Crystals that contain iron: density of states near the Fermi level and net spin moment per atom

For 12 crystals that contain iron, the density of states near the Fermi level and net spin moment per atom were calculated with PBE, using Quantum ESPRESSO, and are collected in the table that follows. The crystal structures used here had previously been relaxed with PBEsol.

| crystal | structure | DOS within 0.2 eV of the Fermi level (states/eV per atom) | net moment per atom (μB) |
|---|---|---|---|
| FeNi4Pt | P3m1 | 1.38 | 0.9 |
| V2FeRu | P4/mmm | 1.19 | 0.3 |
| FeSi | P6_3/mmc | 0.99 | 0.7 |
| FeCO3 | R-3c | 0.86 | 0.8 |
| Fe2NiPt | P2/m | 0.83 | 1.6 |
| Mn3Fe3GeSn | P-6m2 | 0.81 | 1.4 |
| BaFe2BiP | I4mm | 0.79 | 0.1 |
| FePt | R-3m | 0.75 | 1.6 |
| Ti4Fe2CN | P-3m1 | 0.60 | 0.2 |
| Fe3Co | P4/mmm | 0.56 | 2.3 |
| HfFeNO | R3m | 0.50 | 0.8 |
| BaLaFe2O6 | Fm-3m | 0.33 | 0.7 |

The density of states near the Fermi level ranges from 0.33 states/eV per atom for BaLaFe2O6 to 1.38 states/eV per atom for FeNi4Pt. In this table, the net spin moment per atom and the density of states near the Fermi level show no clear relation to each other. Grouping the table, we obtain a mean density of states near the Fermi level of 0.56 states/eV per atom for the 3 crystals that contain oxygen and of 0.88 states/eV per atom for all others.

Calculations of this kind leave open whether every one of these crystals can be made, and some of them exist only on paper.